# Results on density, volume per atom and formation energy for crystals that contain germanium

So far, 11 crystals that contain germanium have been calculated with rVV10 in the unnamed plane-wave code, and their density, volume per atom and formation energy are listed in the table. The mean atomic mass is not a calculated result but follows from the formula.

| crystal | density (g/cm³) | volume per atom (Å³) | formation energy (eV/atom) | mean atomic mass (u) |
|---|---|---|---|---|
| GaInGe2Te5 (P3m1) | 6.012 | 29.702 | −0.1435 | 108 |
| InGe2SbTe5 (P3m1) | 5.967 | 31.534 | −0.1375 | 113 |
| GeSnTeSe (Pm) | 5.583 | 29.585 | −0.2534 | 99 |
| In2GeTe2S2 (R3m) | 5.454 | 27.034 | −0.1574 | 89 |
| Zn3GeO4 (R3m) | 5.356 | 12.897 | −1.3875 | 42 |
| Si4Ge4Sn3C3 (R3m) | 4.905 | 19.224 | 0.3842 | 57 |
| GeSnSe2S2 (P3m1) | 4.838 | 23.648 | −0.2552 | 69 |
| VGe2BiS5 (P3m1) | 4.799 | 21.742 | −0.5134 | 63 |
| VGe2SbS5 (P3m1) | 4.154 | 21.242 | −0.4913 | 53 |
| VGe2AsS5 (P3m1) | 3.968 | 20.062 | −0.4611 | 48 |
| MgSiGe2O5 (P3m1) | 3.804 | 13.466 | −1.6484 | 31 |

Among these crystals, InGe2SbTe5 has the largest volume per atom (31.534 Å³) and Zn3GeO4 the smallest (12.897 Å³). Crystals with a higher mean atomic mass mostly have a larger volume per atom as well, though not in every case. The trend does not hold for Zn3GeO4 and MgSiGe2O5. Although Zn3GeO4 has the higher mean atomic mass (42 u against 31 u), its volume per atom is smaller: 12.897 Å³ against 13.466 Å³. With one element moving down its group, the volume per atom rises throughout: VGe2AsS5 20.062 Å³, VGe2SbS5 21.242 Å³, VGe2BiS5 21.742 Å³. Of the crystals listed, 4 contain tellurium. Their mean volume per atom is 29.464 Å³, while the remaining ones average 18.897 Å³.